## Computed minimum direct gap and mean nearest-neighbour distance across crystals that contain calcium

Below are 7 crystals that contain calcium with their minimum direct gap and mean nearest-neighbour distance, each calculated in Quantum ESPRESSO 7.5 using AM05.

```
crystal           structure  minimum direct gap (eV)  mean nearest-neighbour distance (Å)
Ca2BiI                 P3m1                     1.59                               3.1273
Ca2SbI                 P3m1                     1.95                               3.0884
Ca2AsI                 P3m1                     2.12                               2.9599
Ca2PI                  P3m1                     2.18                               2.9102
CaTiO3     cubic perovskite                     2.34                               2.0846
CaZrAl2O6            P4/mmm                     2.42                               1.9716
CaSnO3     cubic perovskite                     2.56                               2.1817
```

Of all entries, Ca2BiI has the largest mean nearest-neighbour distance, 3.1273 Å, and CaZrAl2O6 the smallest, 1.9716 Å. Crystals with a larger minimum direct gap tend to have a smaller mean nearest-neighbour distance. Compare CaSnO3 with CaTiO3: the minimum direct gap of CaSnO3 is larger at 2.56 eV (against 2.34 eV), but its mean nearest-neighbour distance of 2.1817 Å is larger than the 2.0846 Å of CaTiO3. In Ca2PI 2.9102 Å, Ca2AsI 2.9599 Å, Ca2SbI 3.0884 Å, Ca2BiI 3.1273 Å, only one element changes, moving down its group, and the mean nearest-neighbour distance rises with every step.